**The maximum gap near the Fermi level and substitution energy of point defects in crystals that contain aluminium**

We computed the maximum gap near the Fermi level and substitution energy of 20 point defects in crystals that contain aluminium at the PBEsol level in Quantum ESPRESSO 7.5, and the table gathers the values.

| crystal | crystal structure | defect | max. gap near the Fermi level (eV) | substitution energy (eV) |
|---|---|---|---|---|
| Sc2AlGaO6 | R3 | Hf-doped, cell of 40 atoms | 4.076 | 1.9 |
| LaAlO3 | R-3c | Hf-doped, cell of 40 atoms | 4.053 | 4.0 |
| ScAlGa2O6 | R3 | In-doped, cell of 40 atoms | 3.868 | 1.3 |
| Al2GaN3 | P3m1 | Sc-doped, cell of 48 atoms | 3.060 | 0.1 |
| GaAlN2 | Pmn2_1 | As-doped, cell of 32 atoms | 2.018 | 3.8 |
| AlBiO3 | R3c | Ge-doped, cell of 40 atoms | 1.855 | 1.2 |
| Al2GaInN4 | P-42m | Si-doped, cell of 32 atoms | 1.763 | 1.5 |
| AlGaInN3 | Imm2 | Si-doped, cell of 30 atoms | 1.555 | -1.7 |
| AlGa2N3 | Immm | Zr-doped, cell of 30 atoms | 1.510 | -1.8 |
| GaAlP2 | P-4m2 | As-doped, cell of 32 atoms | 1.405 | 0.3 |
| Al2AsP | R3m | Mg-doped, cell of 28 atoms | 1.164 | 1.1 |
| AlGaIn3P5 | R3m | Hg-doped, cell of 40 atoms | 0.799 | 1.5 |
| Al5GaAs6 | P3m1 | Si-doped, cell of 48 atoms | 0.703 | 1.2 |
| Al2GaSb3 | Imm2 | Sn-doped, cell of 30 atoms | 0.667 | 0.9 |
| AlGa2As3 | Imm2 | Bi-doped, −1% biaxial strain in the (001) plane, cell of 30 atoms | 0.644 | 1.3 |
| Ga3AlAs4 | Pmm2 | In-doped, cell of 32 atoms | 0.582 | 0.3 |
| Al2Ga3InP6 | Pmm2 | Pb-doped, cell of 24 atoms | 0.581 | 2.4 |
| Al3Ga2AsP4 | R3m | Pb-doped, cell of 30 atoms | 0.494 | 2.4 |
| InAlN2 | Cm | Si-doped, +1% biaxial strain in the (10-10) plane, cell of 32 atoms | 0.381 | 4.4 |
| GaAlSb2 | P-4m2 | Bi-doped, cell of 32 atoms | 0.322 | 0.5 |

In this table, the maximum gap near the Fermi level shows no clear dependence on the substitution energy. At the top end of the substitution energy values sits Si-doped InAlN2 with 4.4 eV. At the bottom end is Zr-doped AlGa2N3 with -1.8 eV.

The energies below are for neutral defects, where atoms are exchanged with the pure elements.